# Density of states near the Fermi level and volume per atom in a set of crystals of two elements

Below are the density of states near the Fermi level and volume per atom of 11 crystals of two elements. We calculated them with r2SCAN, using the unnamed plane-wave code.

```
crystal,DOS within 0.2 eV of the Fermi level (states/eV per atom),volume per atom (Å³)
Al3Au (P6_3/mmc),0.430,17.6
LiGe (Immm),0.158,19.8
AlCu2 (P4/nmm),0.358,13.3
CdAu (NiAs type),0.254,22.2
Ge3Sn (C2/m),0.019,25.7
AlCu (Pmmn),0.222,13.2
ZnAu (CsCl type),0.228,15.6
Na2Ga (I4/mcm),0.373,27.0
In2Rh (antifluorite),0.492,21.0
TiP (P6_3/mmc),0.382,15.5
MgZn (Pmma),0.261,17.3
```

The highest density of states near the Fermi level belongs to In2Rh, with 0.492 states/eV per atom. The lowest density of states near the Fermi level belongs to Ge3Sn, with 0.019 states/eV per atom. The density of states near the Fermi level says little about the volume per atom here. The two do not follow each other in any clear way.